The table lists the mean nearest-neighbour distance, minimum direct gap and density of 13 crystals that contain germanium, calculated with AM05 in SIESTA. Of the quantities in the table, the mean atomic mass alone is fixed by the formula and is not a calculated result.

```
crystal        structure  mean atomic mass (u)  mean nearest-neighbour distance (Å)  minimum direct gap (eV)  density (g/cm³)
CaGeN2              R-3m                 35.18                               1.8961                    1.799            3.320
Si3Ge              P-4m2                 39.22                               2.3797                    0.627            3.103
SiGeO4              Cmmm                 27.45                               1.8158                    2.543            5.203
SiGe                  Cm                 50.36                               2.3921                    0.767            3.846
ZrSi2GeO8           Cmm2                 29.00                               1.8271                    2.078            5.047
HfGe3F10            Pmmm                 41.88                               2.2382                    2.924            5.862
Rb2GeS3             C2/m                 56.62                               2.5997                    2.176            2.959
Si4Ge5Sn             I-4                 59.42                               2.4400                    1.045            4.288
GeSnO4              Pnc2                 42.56                               1.9139                    1.002            6.539
Sc2GeTe3Se          Imm2                 89.19                               2.7664                    0.245            5.519
Ge4Te2SeS           C2/m                 82.09                               2.8041                    0.237            5.817
GeO2               Fd-3m                 34.88                               1.7365                    2.123            2.694
ZrPtGe      half-Heusler                119.64                               2.6582                    1.899           10.305
```

- Among these crystals, Ge4Te2SeS has the largest mean nearest-neighbour distance (2.8041 Å) and GeO2 the smallest mean nearest-neighbour distance (1.7365 Å).
- Mean nearest-neighbour distance and mean atomic mass are positively correlated in this set: crystals whose mean nearest-neighbour distance is larger mostly have a higher mean atomic mass.
- This does not apply to every pair. Si3Ge has a larger mean nearest-neighbour distance than GeSnO4 (2.3797 Å and 1.9139 Å) and nevertheless a lower mean atomic mass (39.22 u and 42.56 u).